This memo reports mean nearest-neighbour distance and band gap for 9 films that contain indium. All values come from PBEsol calculations in GPAW 26.7.0.

| crystal | crystal structure | film | mean nearest-neighbour distance (Å) | band gap (eV) |
|---|---|---|---|---|
| InCd3(010) | Immm | 11.1 Å | 2.91 | 0.00 |
| GaInS2(100) | Pmn2_1 | 5.7 Å | 2.35 | 0.71 |
| Lu2InPd2(100) | – | 8 Å, Lu at the surface | 2.79 | 0.00 |
| YInBiTe3(10-10) | – | 8 Å, Y at the surface | 2.97 | 0.00 |
| In8CuAu(010) | C222 | 11.9 Å | 2.73 | 0.00 |
| In2BiSb(010) | P2_1/m | 9.7 Å | 3.00 | 0.00 |
| InTlS2(11-20) | R-3m | 7.7 Å | 2.63 | 0.93 |
| InAg(100) | C2/m | 14.3 Å | 2.87 | 0.00 |
| In3Sb2As(010) | Imm2 | 6.8 Å | 2.71 | 0.22 |

In2BiSb(010) tops the table in mean nearest-neighbour distance with 3.00 Å. GaInS2(100) sits at the bottom with 2.35 Å. In general, where the mean nearest-neighbour distance is larger, the band gap is smaller. Compare InTlS2(11-20) and GaInS2(100). The mean nearest-neighbour distance of InTlS2(11-20) is larger, 2.63 Å against 2.35 Å, yet its band gap of 0.93 eV is larger than the 0.71 eV of GaInS2(100).